For 11 crystals of space group P4/mmm, the maximum atomic spin moment, formation energy and mean nearest-neighbour distance were calculated with PBEsol, using the unnamed plane-wave code, and are listed in the table.

| crystal | max. spin moment of an atom (μB) | formation energy (eV/atom) | mean nearest-neighbour distance (Å) |
|---|---|---|---|
| ZrRu2PbO6 | 0.3 | -1.2580 | 2.09 |
| MnFeCo6 | 2.4 | 0.0537 | 2.42 |
| CoNi6Pt | 1.8 | -0.0243 | 2.46 |
| MnFe3Ni12 | 3.1 | -0.0868 | 2.46 |
| Mn5Ni4Pt | 3.5 | -0.0033 | 2.51 |
| MnNi | 2.6 | -0.0862 | 2.48 |
| VRuBi2O6 | 0.8 | -1.2543 | 2.08 |
| RbFeH4 | 1.5 | 0.1228 | 1.81 |
| ZnCoPb2O4 | 1.8 | -0.8736 | 2.03 |
| CrCuTe2 | 3.4 | 0.0852 | 2.75 |
| HfNbV2N4 | 0.4 | -1.2749 | 2.11 |

Of all entries, RbFeH4 shows the smallest mean nearest-neighbour distance, 1.81 Å, while CrCuTe2 shows the largest, 2.75 Å. On the whole, the maximum atomic spin moment and the mean nearest-neighbour distance rise together: a larger maximum atomic spin moment mostly goes with a larger mean nearest-neighbour distance. The trend does not hold for RbFeH4 and ZrRu2PbO6. Although RbFeH4 has a larger maximum atomic spin moment (1.5 μB versus 0.3 μB), its mean nearest-neighbour distance is smaller, at 1.81 Å compared with 2.09 Å. Not all of these crystals have necessarily been made. Calculations like these cannot tell, and some exist only on paper.